Calculated values of the density of states near the Fermi level and formation energy are given below for 12 crystals of space group R-3m. They were obtained with PBEsol, using Quantum ESPRESSO. No calculation enters the mean atomic mass, which is fixed by the formula of each crystal.

| crystal | mean atomic mass (u) | DOS within 0.2 eV of the Fermi level (states/eV per atom) | formation energy (eV/atom) |
|---|---|---|---|
| ZrCrN2 | 43 | 0.21 | -1.2490 |
| Nb5CN4 | 53 | 0.43 | -1.1000 |
| Zr3Hf2C5 | 69 | 0.15 | -0.9683 |
| Al4NiPtRu2 | 70 | 0.38 | -0.7713 |
| Hf2Mo3C5 | 70 | 0.43 | -0.4028 |
| TiNbSe4 | 76 | 0.77 | -0.6412 |
| Ta3Nb2C5 | 79 | 0.33 | -0.6680 |
| Hf4NbN5 | 88 | 0.29 | -1.8121 |
| Sr2Zn4InTl | 94 | 0.34 | -0.1621 |
| CaLa2HfZn4 | 95 | 0.96 | -0.1643 |
| HfNb | 136 | 1.42 | 0.2289 |
| Ir6GeAs | 163 | 0.81 | 0.3224 |

A tendency is seen for the density of states near the Fermi level to increase with the formation energy: crystals with a higher formation energy mostly show a higher density of states near the Fermi level. An exception is provided by Ta3Nb2C5 and Nb5CN4. The formation energy is higher for Ta3Nb2C5, at -0.6680 eV/atom compared with -1.1000 eV/atom, yet the density of states near the Fermi level of Ta3Nb2C5 is lower, at 0.33 states/eV per atom compared with 0.43 states/eV per atom. For Sr2Zn4InTl and CaLa2HfZn4 the formation energy is practically the same, -0.1621 eV/atom against -0.1643 eV/atom. The density of states near the Fermi level, however, is 0.34 states/eV per atom in the one case and 0.96 states/eV per atom in the other. The highest density of states near the Fermi level in the table is found for HfNb (1.42 states/eV per atom), and the lowest density of states near the Fermi level for Zr3Hf2C5 (0.15 states/eV per atom).